# Calculated volume per atom and density of crystals that contain nitrogen

For 9 crystals that contain nitrogen, the volume per atom and density were computed with PET-OMat-S. The program used was UPET. The table summarises the results. Only the mean atomic mass is not a calculated quantity here, as it follows from the formula.

```
crystal            volume per atom (Å³)  mean atomic mass (u)  density (g/cm³)
TiCrN2 (Imma)                     9.193                 31.97            5.775
Sc3GaN4 (P4/mmm)                 11.191                 32.58            4.834
AlGa2N3 (P-3m1)                   9.310                 34.74            6.197
Sc3In2N5 (I4/mmm)                12.148                 43.45            5.940
AlIn2N3 (Cmc2_1)                 13.982                 49.77            5.911
LuYGaN3 (Imm2)                   12.836                 62.60            8.098
Hf5N5O2 (C2/m)                   11.671                 82.87           11.791
Lu3InN4 (P4/mmm)                 13.352                 86.97           10.816
TaMoN (R3m)                      12.803                 96.97           12.577
```

Of the crystals in the table, AlIn2N3 has the largest volume per atom, 13.982 Å³, and TiCrN2 has the smallest, 9.193 Å³. There is a general tendency for the volume per atom to be larger where the mean atomic mass is higher. The tendency does not hold for every pair. Compare TaMoN and AlIn2N3: TaMoN has the higher mean atomic mass (96.97 u against 49.77 u), while its volume per atom is smaller (12.803 Å³ against 13.982 Å³).